**Calculated mean nearest-neighbour distance, elastic constant C11 and elastic constant C44 of crystals that contain arsenic**

For each of 9 crystals that contain arsenic, the table lists the mean nearest-neighbour distance, elastic constant C11 and elastic constant C44. These are computed values, obtained with PET-OMat-S as implemented in UPET.

| crystal | mean nearest-neighbour distance (Å) | C11 (GPa) | C44 (GPa) |
|---|---|---|---|
| SrMnFeAsO6 (R3) | 1.953 | 213.37 | 59.15 |
| Al4GaInAs6 (P3m1) | 2.493 | 115.64 | 31.94 |
| La2AlCo2As (P4mm) | 2.633 | 114.68 | 13.36 |
| NaFeNiAs2 (I-4m2) | 2.494 | 102.51 | 12.35 |
| CoRhAs (P-62m) | 2.416 | 101.68 | 61.31 |
| ScAlIn2As4 (P3m1) | 2.595 | 81.62 | 14.05 |
| Ca3AsBr3 (Pm-3m) | 2.982 | 80.08 | 18.16 |
| KMgAs (P4/nmm) | 2.991 | 62.67 | 13.49 |
| Fe2CuAuAs2 (P-4m2) | 2.507 | 12.18 | 20.57 |

If one sorts the crystals by elastic constant C44, the mean nearest-neighbour distance mostly moves the other way: a higher elastic constant C44 tends to come with a smaller mean nearest-neighbour distance. The tendency does not hold for Ca3AsBr3 and NaFeNiAs2. With 18.16 GPa against 12.35 GPa, Ca3AsBr3 has the higher elastic constant C44, but with 2.982 Å against 2.494 Å, its mean nearest-neighbour distance is larger. The largest mean nearest-neighbour distance in the table belongs to KMgAs, at 2.991 Å. The smallest belongs to SrMnFeAsO6, at 1.953 Å.